Computed formation energy and mean nearest-neighbour distance for crystals that contain silicon

Below are the formation energy and mean nearest-neighbour distance of 13 crystals that contain silicon, obtained from MACE-MPA-0 calculations in MACE.

\begin{tabular}{lrrr}
\hline
crystal & structure & formation energy (eV/atom) & mean nearest-neighbour distance (Å) \\
\hline
TiSi2GeO8 & P3m1 & -2.65 & 1.6733 \\
In2Si3O9 & P6\_3/mcm & -2.45 & 1.7229 \\
ZrSiN2O & Cc & -1.77 & 1.7383 \\
BaTiSi3O9 & P-6c2 & -3.11 & 1.7407 \\
LuNbSiGeO8 & I-4m2 & -2.77 & 1.7758 \\
GaCuSiSnO6 & R3 & -1.81 & 1.8880 \\
ZrSi4Ge4C & Imm2 & 0.10 & 2.2765 \\
MgZnSiS4 & Imma & -0.71 & 2.3567 \\
Ni2Pd2SiGe3 & Pm & -0.40 & 2.3893 \\
Ti3Co3Si2Ge & P-6 & -0.73 & 2.4257 \\
Si3Sn & C2 & 0.24 & 2.4272 \\
NiPtRu3Si5 & P4mm & -0.47 & 2.5152 \\
TiNbSi2 & Cmmm & -0.43 & 2.5792 \\
\hline
\end{tabular}

Si3Sn has the highest formation energy in the table, at 0.24 eV/atom, and BaTiSi3O9 the lowest, at -3.11 eV/atom. Crystals with a higher formation energy tend to have a larger mean nearest-neighbour distance as well. One departure from this trend concerns ZrSi4Ge4C and Ti3Co3Si2Ge. Although the formation energy of ZrSi4Ge4C is higher (0.10 eV/atom versus -0.73 eV/atom), its mean nearest-neighbour distance is smaller (2.2765 Å versus 2.4257 Å).